For 13 point defects in crystals that contain oxygen I have computed the distance to the site's neighbours and change in volume per atom with r2SCAN+SOC, using the unnamed plane-wave code. The results are collected in the table below.

| crystal | crystal structure | defect | mean distance to neighbours (Å) | change in volume (%) |
|---|---|---|---|---|
| BaMoO3 | cubic perovskite | K-doped, cell of 40 atoms | 2.85 | -1.0 |
| BaTiO3 | P4mm | 25% Sr | 2.81 | -2.1 |
| BaY2O4 | spinel | Cs-doped, cell of 56 atoms | 2.66 | 0.8 |
| NaLiTaNbO6 | R3 | Pb-doped, cell of 40 atoms | 2.56 | 2.9 |
| TiSnPb2O6 | P4mm | Y-doped, cell of 40 atoms | 2.26 | 4.2 |
| SnO2 | Pbcn | H-doped, cell of 24 atoms | 2.17 | 2.2 |
| PbTiO3 | P4mm | Li-doped, cell of 30 atoms | 2.17 | 0.1 |
| ZnGeO3 | R3c | In-doped, cell of 40 atoms | 2.12 | 3.6 |
| LaCuO3 | R-3c | Zn-doped, cell of 40 atoms | 2.02 | 0.6 |
| IrO2 | rutile | 25% Se | 2.02 | 1.9 |
| ZnSnO3 | R-3 | 12.5% Ta | 2.01 | 0.9 |
| Bi2SeO2 | I4/mmm | 25% Ga | 1.90 | -1.7 |
| MgZn3O4 | Pm | Ga-doped, cell of 32 atoms | 1.88 | 0.8 |

Of the crystals in the table, Y-doped TiSnPb2O6 has the largest change in volume per atom, 4.2 %, and BaTiO3 with 25% Sr the smallest, -2.1 %. Between distance to the site's neighbours and change in volume per atom the table shows no evident connection. The 3 crystals that contain barium have a mean change in volume per atom of -0.8 %, the others one of 1.6 %.